### Computed minimum direct gaps of selected crystals of three elements

For 19 crystals of three elements, the minimum direct gaps were computed with B3LYP, using PySCF. The results are given in the table. The crystal structures had been relaxed with PBE+D3(BJ) before these calculations. No calculation was needed for the mean atomic mass, since it follows from the formula.

```
crystal,structure,minimum direct gap (eV),mean atomic mass (u)
AlB3N4,Pmm2,4.831,14.43
AlInS3,Cm,3.186,47.60
AlAuCl4,C2/m,3.351,60.96
Al2TeSe,R3m,2.588,65.13
MoSeS,P-6m2,1.732,68.99
CuBiCl4,C2/m,2.007,69.05
Zr2Se3S,P3m1,2.002,75.24
InAuCl4,C2/m,2.257,75.60
AgBiCl4,C2/m,2.850,76.44
SnSeS,P2/m,2.138,76.58
Sn2Se3S,P3m1,2.049,84.40
HfSeS,P2/m,1.982,96.51
WMoSe4,P-6m2,2.233,99.28
MoTeSe,R3m,2.263,100.84
Hf2Se3S,P3m1,2.424,104.33
Cd2AsI,P3m1,0.857,106.66
GePbAs2,R3m,0.576,107.42
In2TeSe,R3m,0.889,109.05
WMoTe4,P-6m2,1.891,131.70
```

Crystals with a higher mean atomic mass mostly have a smaller minimum direct gap, though this is a tendency and not a strict rule. Hf2Se3S and MoSeS go against this trend. Hf2Se3S has the higher mean atomic mass of the two (104.33 u against 68.99 u), yet its minimum direct gap (2.424 eV) is larger than that of MoSeS (1.732 eV).